## Table of Poisson's ratio and mean nearest-neighbour distance for elemental crystals

All values of Poisson's ratio and mean nearest-neighbour distance in this table come from rVV10 calculations performed with the unnamed code on 8 elemental crystals.

```json
[
  {"crystal": "Ac (fcc)", "Poisson's ratio": 0.27, "mean nearest-neighbour distance (Å)": 4.02},
  {"crystal": "Se (P3_121)", "Poisson's ratio": 0.26, "mean nearest-neighbour distance (Å)": 2.47},
  {"crystal": "La (fcc)", "Poisson's ratio": 0.27, "mean nearest-neighbour distance (Å)": 3.75},
  {"crystal": "Y (fcc)", "Poisson's ratio": 0.26, "mean nearest-neighbour distance (Å)": 3.57},
  {"crystal": "C (diamond)", "Poisson's ratio": 0.07, "mean nearest-neighbour distance (Å)": 1.55},
  {"crystal": "Sc (fcc)", "Poisson's ratio": 0.31, "mean nearest-neighbour distance (Å)": 3.25},
  {"crystal": "C (R-3m)", "Poisson's ratio": 0.21, "mean nearest-neighbour distance (Å)": 1.43},
  {"crystal": "Te (P3_121)", "Poisson's ratio": 0.26, "mean nearest-neighbour distance (Å)": 2.93}
]
```

Of all entries, C (diamond) has the lowest Poisson's ratio at 0.07, whereas Sc reaches 0.31, the highest Poisson's ratio listed. Moving to entries with a higher Poisson's ratio, one usually finds that the mean nearest-neighbour distance is larger as well. This does not hold for Sc compared with Ac. With a higher Poisson's ratio, 0.31 versus 0.27, Sc nonetheless has a smaller mean nearest-neighbour distance, 3.25 Å versus 4.02 Å.